Below are 18 crystals that contain mercury with their volume per atom, elastic constant C11 and longitudinal speed of sound. All values were calculated with r2SCAN using GPAW.

```
crystal	volume per atom (Å³)	C11 (GPa)	longitudinal speed of sound (km/s)
Zn3HgSe4 (P-4m2)	24.233	100.79	3.928
MgCdHgSe3 (P3m1)	28.263	76.00	3.541
Zn2HgTe2Se (I-4m2)	28.534	84.20	3.486
ZnHgSe2 (P6_3mc)	26.018	78.39	3.469
GaAgHg2Se4 (I-42m)	27.292	67.10	3.296
CsHgCl3 (cubic perovskite)	30.334	56.86	3.289
GaCuHg2Te4 (I-4)	31.087	63.35	3.227
HgZnTe2 (P-4m2)	31.770	73.66	3.192
GaAuHg2Te4 (I-4)	32.712	59.64	3.020
HgCdTe2 (P6_3mc)	35.270	60.73	2.969
HgSe (zinc blende)	29.805	59.00	2.947
HgSe (wurtzite)	29.853	67.66	2.926
LiGaHg2Te4 (I-4)	32.451	46.59	2.910
Hg4TeSe3 (P-43m)	31.228	56.42	2.881
HgTe (wurtzite)	35.629	58.17	2.734
Cu2HgI4 (I-42m)	33.814	28.89	2.318
HgTe (P3_221)	32.169	27.68	1.869
HgTe (P3_121)	32.173	24.98	1.780
```

The longitudinal speed of sound and the elastic constant C11 broadly move together: crystals with a higher longitudinal speed of sound generally have a higher elastic constant C11. Compare CsHgCl3 with HgSe (wurtzite): the longitudinal speed of sound is 3.289 km/s against 2.926 km/s, so higher for CsHgCl3, while the elastic constant C11 of CsHgCl3 is lower, 56.86 GPa against 67.66 GPa. Crystals that contain zinc (4 in the table) average 3.519 km/s in longitudinal speed of sound, and the rest 2.836 km/s.

Whether each of these crystals can actually be made is not settled by such calculations. Some are known only on paper.